We calculated the defect formation energy, maximum gap near the Fermi level and outward shift of the neighbours of 15 point defects in crystals that contain silicon with PBEsol, using the unnamed code, and collected the results in the table.

```
crystal     crystal structure                                             defect  defect formation energy (eV)  max. gap near the Fermi level (eV)  mean outward shift of neighbours (Å)
Si4GeSn                   P-1                Si-on-Ge antisite, cell of 36 atoms                          0.03                                0.39                                -0.034
Si2Ge                      Cm  Ge-on-Si antisite (site 3 of 5), cell of 36 atoms                          0.04                                0.43                                 0.036
Si6GeSn3C2                 P3   Si-on-C antisite (site 1 of 2), cell of 36 atoms                          0.20                                0.31                                 0.337
SiGe3Sn2N8                R3m                Sn-on-Ge antisite, cell of 28 atoms                          0.85                                1.38                                 0.091
SiGeSnN4                   Pm  Sn-on-Ge antisite (site 1 of 2), cell of 28 atoms                          1.46                                1.29                                 0.139
SiS2                    I-42d                 Si-on-S antisite, cell of 24 atoms                          2.47                                1.19                                -0.012
ZrSi3Ge2N8                 Pm          N vacancy (site 7 of 8), cell of 41 atoms                          3.50                                0.91                                -0.107
Si4GeSnC4                 I-4                       Si vacancy, cell of 39 atoms                          3.56                                0.49                                 0.027
SnSiO4                   Cmmm          O vacancy (4-fold site), cell of 23 atoms                          3.59                                2.28                                -0.216
Si3GeO8                    C2  Ge-on-Si antisite (site 1 of 2), cell of 24 atoms                          3.64                                4.41                                 0.119
SiC                    P6_3mc          C vacancy (site 1 of 2), cell of 71 atoms                          4.14                                1.30                                -0.017
Ga4SiSnO10               Amm2          O vacancy (site 4 of 6), cell of 47 atoms                          4.62                                1.57                                -0.043
YTaSi2O8                I-4m2          O vacancy (site 1 of 2), cell of 35 atoms                          5.71                                1.84                                -0.171
SiGe5N8                    Cc         Ge vacancy (site 5 of 5), cell of 27 atoms                          9.39                                1.73                                 0.031
Hf2SiGeO8               I-4m2         Hf vacancy (site 2 of 2), cell of 47 atoms                         18.55                                4.48                                 0.119
```

The largest maximum gap near the Fermi level in the table belongs to the Hf vacancy in Hf2SiGeO8 (4.48 eV), the smallest to the Si-on-C antisite in Si6GeSn3C2 (0.31 eV). As a rule, the larger the maximum gap near the Fermi level, the higher the defect formation energy, though not without exceptions. An exception is the Sn-on-Ge antisite in SiGe3Sn2N8: its maximum gap near the Fermi level is larger than that of the Si vacancy in Si4GeSnC4 (1.38 eV against 0.49 eV), yet its defect formation energy is lower (0.85 eV against 3.56 eV). Take one more pair, the O vacancy in SnSiO4 and the O vacancy in Ga4SiSnO10. The maximum gap near the Fermi level is 2.28 eV for the O vacancy in SnSiO4 and 1.57 eV for the O vacancy in Ga4SiSnO10, so the O vacancy in SnSiO4 has the larger maximum gap near the Fermi level. Still, the defect formation energy of the O vacancy in SnSiO4 (3.59 eV) is lower than that of the O vacancy in Ga4SiSnO10 (4.62 eV). Mean maximum gap near the Fermi level: 2.92 eV for the 5 crystals that contain oxygen, 0.94 eV for all others. With 4.41 eV and 4.48 eV, the Ge-on-Si antisite in Si3GeO8 and the Hf vacancy in Hf2SiGeO8 are close in maximum gap near the Fermi level, yet their defect formation energy is quite different, 3.64 eV and 18.55 eV.